## Crystals that contain silver: effective hole mass and volume per atom

For 20 crystals that contain silver we have calculated the effective hole mass and volume per atom with AM05, using SIESTA, and the results are collected in the following table.

```
crystal                    hole mass (mₑ)  volume per atom (Å³)
KNa2Ti2AgO6 (C2)                      2.2                14.086
ScAgO2 (P6_3/mmc)                     1.7                13.672
TaAgO3 (cubic perovskite)             1.6                12.348
AgNbO3 (cubic perovskite)             1.5                12.408
AgBiO2 (C2/m)                         1.4                18.505
NaLu2AgO4 (I-4m2)                     1.2                13.274
CuAgCl2 (P3m1)                        1.1                22.436
Mg4GaInAg2S8 (Amm2)                   1.0                23.078
Ag3TeS3Cl (R3m)                       0.9                24.831
Cu2AgTeS3Cl (Cm)                      0.9                21.249
CuAg2TeS3Cl (Cm)                      0.9                22.947
Ag2Se (Pn-3m)                         0.9                30.930
CuAg3Br4 (P-43m)                      0.7                28.125
Cu3AgBr4 (P-43m)                      0.6                24.367
AgPbI3 (Cmcm)                         0.6                34.941
AgBr (rock salt)                      0.5                23.509
NaAgAu2O2 (Cmme)                      0.4                17.950
NaAl2AgTe4 (I-4)                      0.4                32.458
LiAl2AgTe4 (I-4)                      0.4                30.425
AlCd2AgTe4 (I-42m)                    0.2                32.178
```

Of the crystals in the table, KNa2Ti2AgO6 has the largest effective hole mass, 2.2 mₑ, and AlCd2AgTe4 the smallest, 0.2 mₑ. The table suggests that the volume per atom generally runs against the effective hole mass: crystals whose effective hole mass is larger mostly have a volume per atom that is smaller. The tendency does not hold for Ag3TeS3Cl and NaAgAu2O2. With a larger effective hole mass (0.9 mₑ against 0.4 mₑ), Ag3TeS3Cl still has a larger volume per atom (24.831 Å³ against 17.950 Å³).